## Young's modulus and Debye temperature of crystals of space group Cm

PET-MAD-S 1.6 calculations with UPET were performed for 11 crystals of space group Cm, and the resulting Young's modulus and Debye temperature are given in the table.

```
crystal	Young's modulus (GPa)	elastic Debye temperature (K)
Sc3AlGa3N7	332	752.4
Ta2Nb4AsP5	246	450.8
TaNb5AsP5	242	469.1
Y3ScGaInN6	142	415.3
Al6Sb3As2P	84	330.8
Al3InSb2P2	82	316.5
Si3Ge5Sn4	80	283.4
AlGa4In2AuSb8	56	203.9
Li2HgSiTeSe3	42	203.5
Mg2Cd3Te3Se2	38	181.0
PtGe4Te3Se2	34	152.4
```

The upper end of the Young's modulus range is occupied by Sc3AlGa3N7 (332 GPa) and the lower end by PtGe4Te3Se2 (34 GPa). In most cases, the Debye temperature is higher where the Young's modulus is higher. An exception is provided by Ta2Nb4AsP5 and TaNb5AsP5: Ta2Nb4AsP5 has the higher Young's modulus (246 GPa against 242 GPa), yet its Debye temperature is lower (450.8 K against 469.1 K). For the 3 crystals that contain selenium, the Young's modulus averages 38 GPa, against 158 GPa for all other entries.